### Computed median optical transition energy and density, crystals that contain aluminium

The table below gives calculated median optical transition energy and density for 16 crystals that contain aluminium, obtained with PBEsol as implemented in VASP 6.6.1. These calculations do not show whether all of these crystals can be made, and some of them exist only on paper.

<table>
<tr><th>crystal</th><th>structure</th><th>median optical transition energy (eV)</th><th>density (g/cm³)</th></tr>
<tr><td>AlN</td><td>wurtzite</td><td>8.60</td><td>3.253</td></tr>
<tr><td>Sr2TaAlO6</td><td>Fm-3m</td><td>8.67</td><td>6.764</td></tr>
<tr><td>LiAlO2</td><td>R3m</td><td>9.72</td><td>2.711</td></tr>
<tr><td>AlAs</td><td>wurtzite</td><td>4.20</td><td>3.692</td></tr>
<tr><td>Al2AsN</td><td>Cm</td><td>4.60</td><td>3.775</td></tr>
<tr><td>AlCuSe2</td><td>P6_3/mmc</td><td>4.81</td><td>4.752</td></tr>
<tr><td>Al2TeSeS</td><td>Cc</td><td>5.21</td><td>3.687</td></tr>
<tr><td>TaNbAl2O8</td><td>P2</td><td>8.06</td><td>6.282</td></tr>
<tr><td>AlGa2Ag3S6</td><td>P31m</td><td>4.45</td><td>5.192</td></tr>
<tr><td>LaAl2BiO6</td><td>P-3m1</td><td>7.49</td><td>6.310</td></tr>
<tr><td>Na2AlBS4</td><td>I-4</td><td>6.40</td><td>2.286</td></tr>
<tr><td>AlGaSbAs</td><td>Pmm2</td><td>3.40</td><td>4.718</td></tr>
<tr><td>Al3GaTe2Se2S2</td><td>P1</td><td>5.09</td><td>3.947</td></tr>
<tr><td>La2ScAlO6</td><td>R-3</td><td>8.28</td><td>6.218</td></tr>
<tr><td>LaAlO3</td><td>cubic perovskite</td><td>8.64</td><td>6.622</td></tr>
<tr><td>NaAlAgBS4</td><td>I-4</td><td>6.03</td><td>3.258</td></tr>
</table>

The median optical transition energy of a crystal here gives little indication of its density.